# Computed band gap and surface energy for films that contain sulfur

For 13 films that contain sulfur, we calculated the band gap and surface energy with PBEsol, using the unnamed code. The results are collected in the table below.

<table>
<tr><th>crystal</th><th>crystal structure</th><th>film</th><th>band gap (eV)</th><th>surface energy (J/m²)</th></tr>
<tr><td>Mn2ZnS3(001)</td><td>Immm</td><td>5.3 Å</td><td>0.0</td><td>1.01</td></tr>
<tr><td>PbSnS2(10-10)</td><td>R-3m</td><td>7.1 Å</td><td>0.7</td><td>0.34</td></tr>
<tr><td>InCdSbS(11-20)</td><td>R3m</td><td>6.6 Å</td><td>1.1</td><td>0.35</td></tr>
<tr><td>Cd6TeS5(100)</td><td>C2</td><td>18.9 Å</td><td>1.1</td><td>0.42</td></tr>
<tr><td>Pb3TeSeS(11-20)</td><td>P3m1</td><td>4.3 Å</td><td>1.5</td><td>0.26</td></tr>
<tr><td>Zn2CdSe2S(11-20)</td><td>P3m1</td><td>10.1 Å</td><td>1.7</td><td>0.41</td></tr>
<tr><td>Zn2CdHgS4(11-20)</td><td>P3m1</td><td>7.9 Å</td><td>1.8</td><td>0.31</td></tr>
<tr><td>CdSbS2Br(010)</td><td>C2/m</td><td>7.8 Å</td><td>1.8</td><td>0.30</td></tr>
<tr><td>MgZnCd2S4(11-20)</td><td>P3m1</td><td>10.0 Å</td><td>2.1</td><td>0.42</td></tr>
<tr><td>MgZn4SeS4(11-20)</td><td>R3m</td><td>5.8 Å</td><td>2.4</td><td>0.54</td></tr>
<tr><td>SiS2(110)</td><td>I-42d</td><td>11.7 Å</td><td>2.4</td><td>0.70</td></tr>
<tr><td>Zn4Se3S(11-20)</td><td>R3m</td><td>3.9 Å</td><td>2.5</td><td>0.35</td></tr>
<tr><td>SrSO3(010)</td><td>P2_1/m</td><td>10.5 Å</td><td>3.9</td><td>0.57</td></tr>
</table>

Within this table, the band gap and the surface energy show no clear relation.